Mean nearest-neighbour distance and surface energy across a set of films with (100) faces that contain germanium

We start from 9 films with (100) faces that contain germanium. For each of them the table gives the mean nearest-neighbour distance and surface energy, calculated at the SevenNet-l3i5 level with SevenNet 0.13.0.

\begin{tabular}{lrrrr}
\hline
crystal & crystal structure & film & mean nearest-neighbour distance (Å) & surface energy (J/m²) \\
\hline
NiPtGe2(100) & Pmn2\_1 & 3.6 Å & 2.474 & 0.736 \\
LaCu2Ge2(100) & I4/mmm & 8.5 Å & 2.571 & 1.114 \\
PdPtSiGe(100) & Pmn2\_1 & 3.6 Å & 2.433 & 0.824 \\
ZrTiSi3Ge(100) & C2 & 6.5 Å & 2.622 & 1.421 \\
CoRuSiGe(100) & P2\_1 & 9.2 Å & 2.359 & 1.719 \\
NiIrGe2(100) & Pmn2\_1 & 5.4 Å & 2.420 & 1.188 \\
Ge2SnPb(100) & Pmn2\_1 & 8.8 Å & 2.708 & 0.442 \\
CoPdGe2(100) & P2\_1 & 4.8 Å & 2.367 & 0.610 \\
GeO2(100) & rutile & 9.0 Å & 1.872 & 0.787 \\
\hline
\end{tabular}

We looked for a link between the mean nearest-neighbour distance and the surface energy in this table and found none that is clear.